What follows are calculated maximum atomic spin moment and density of states near the Fermi level for 6 crystals that contain arsenic. I did the calculations in GPAW at the WC level. The atomic positions and cells were taken from a prior PBEsol relaxation. The mean atomic mass is not something I calculated. It follows directly from the formula.

| crystal | structure | max. spin moment of an atom (μB) | mean atomic mass (u) | DOS within 0.2 eV of the Fermi level (states/eV per atom) |
|---|---|---|---|---|
| Fe2As | P4/nmm | 2.11 | 62 | 0.98 |
| MnFeAs | P-62m | 2.86 | 62 | 0.57 |
| VMnSbAs | P3m1 | 2.61 | 76 | 0.76 |
| VMnBiAs | P3m1 | 2.79 | 97 | 0.63 |
| VMnAsP | P3m1 | 1.75 | 53 | 0.71 |
| VMnPbAs | P3m1 | 2.63 | 97 | 0.75 |

Where the maximum atomic spin moment is larger, the density of states near the Fermi level is mostly lower. Compare VMnSbAs with VMnAsP. The maximum atomic spin moment of VMnSbAs is 2.61 μB, that of VMnAsP 1.75 μB, but the density of states near the Fermi level of VMnSbAs, 0.76 states/eV per atom, is higher than that of VMnAsP, 0.71 states/eV per atom. I get the largest maximum atomic spin moment for MnFeAs (2.86 μB) and the smallest maximum atomic spin moment for VMnAsP (1.75 μB).